Below you will find 17 crystals that contain tin, together with their minimum direct gaps. These numbers were calculated using GPAW 26.7.0 and GLLB-SC. The crystal structures used here had already been relaxed with r2SCAN+rVV10, which is a different method. The mean atomic mass in the table is not a result of the calculations. It follows directly from the chemical formula.

| crystal | structure | minimum direct gap (eV) | mean atomic mass (u) |
|---|---|---|---|
| HfSnO3 | R-3 | 4.790 | 69.04 |
| SnICl | Pnma | 3.893 | 93.69 |
| ZnSnO2 | P4mm | 3.115 | 54.02 |
| SnPS3 | R-3 | 2.828 | 49.17 |
| MgSnS2 | P4/nmm | 2.101 | 51.78 |
| SnPBr | P3m1 | 1.862 | 76.53 |
| Ge5Sn3Se4S4 | Pm | 1.612 | 72.71 |
| HfSn2Se3S3 | Cm | 1.528 | 83.22 |
| Ge7SnSe8 | Cm | 1.486 | 78.68 |
| GeSnSeS | Pm | 1.464 | 75.59 |
| Sn2SeS | Pmc2_1 | 1.455 | 87.11 |
| SnSe | Pnma | 1.446 | 98.84 |
| ZrSn2Se3S3 | Cm | 1.421 | 73.53 |
| SnPbSeS | Amm2 | 1.413 | 109.24 |
| Sn2TeSe | Pmn2_1 | 1.211 | 111.00 |
| Sn2TeSe | P2_1/m | 1.101 | 111.00 |
| Ge2Sn2Te3Se | Pm | 0.902 | 105.56 |

- The minimum direct gap ranges from 0.902 eV for Ge2Sn2Te3Se up to 4.790 eV for HfSnO3.
- Broadly speaking, where the minimum direct gap is larger, the mean atomic mass is lower.
- Compared with ZrSn2Se3S3, SnICl has the larger minimum direct gap (3.893 eV against 1.421 eV), yet its mean atomic mass of 93.69 u is higher than the 73.53 u of ZrSn2Se3S3.
- Compare SnSe with ZrSn2Se3S3. Their minimum direct gap is almost identical, at 1.446 eV and 1.421 eV, yet the mean atomic mass is 98.84 u for SnSe and 73.53 u for ZrSn2Se3S3.